## Results for crystals of space group I4/mmm: mean nearest-neighbour distance and formation energy

Using Quantum ESPRESSO with PBEsol, we obtained the mean nearest-neighbour distance and formation energy of 15 crystals of space group I4/mmm, listed in the table below. No calculation was needed for the mean atomic mass, which follows from the formula.

| crystal | mean atomic mass (u) | mean nearest-neighbour distance (Å) | formation energy (eV/atom) |
|---|---|---|---|
| CaReBiSb | 139.26 | 2.93 | 0.0299 |
| Co2Ni | 58.85 | 2.44 | 0.0084 |
| Fe4Co | 56.46 | 2.42 | -0.0230 |
| Nb7Mo | 93.29 | 2.81 | -0.0318 |
| NbW4 | 165.65 | 2.73 | -0.0508 |
| ZrAg2 | 102.32 | 2.87 | -0.1005 |
| Cu5Br4F | 65.63 | 2.35 | -0.2570 |
| YGaIn2N4 | 55.54 | 2.16 | -0.4022 |
| CoNi4Si10 | 38.30 | 2.31 | -0.4806 |
| Bi2SeO2 | 105.79 | 2.51 | -1.0070 |
| Y3AlN4 | 43.72 | 2.20 | -1.5164 |
| Zr2AlN3 | 41.91 | 2.12 | -1.6128 |
| Mg2CdO3 | 34.84 | 2.11 | -2.1040 |
| CaLa2Cu2O6 | 49.18 | 2.10 | -2.3768 |
| Sr4HfTiNb2O12 | 47.73 | 2.15 | -3.1514 |

- No crystal in the table exceeds the formation energy of CaReBiSb, and none falls below that of Sr4HfTiNb2O12.
- Crystals with a higher formation energy mostly have a larger mean nearest-neighbour distance as well.
- An exception appears between Co2Ni (formation energy 0.0084 eV/atom, mean nearest-neighbour distance 2.44 Å) and ZrAg2 (formation energy -0.1005 eV/atom, mean nearest-neighbour distance 2.87 Å). The formation energy is higher for Co2Ni, but its mean nearest-neighbour distance is smaller.
- Crystals that contain oxygen (4 in the table) reach a mean formation energy of -2.1598 eV/atom, compared with -0.4033 eV/atom for the rest.

Calculations of this kind do not show whether all of these crystals can be made. Some exist only on paper.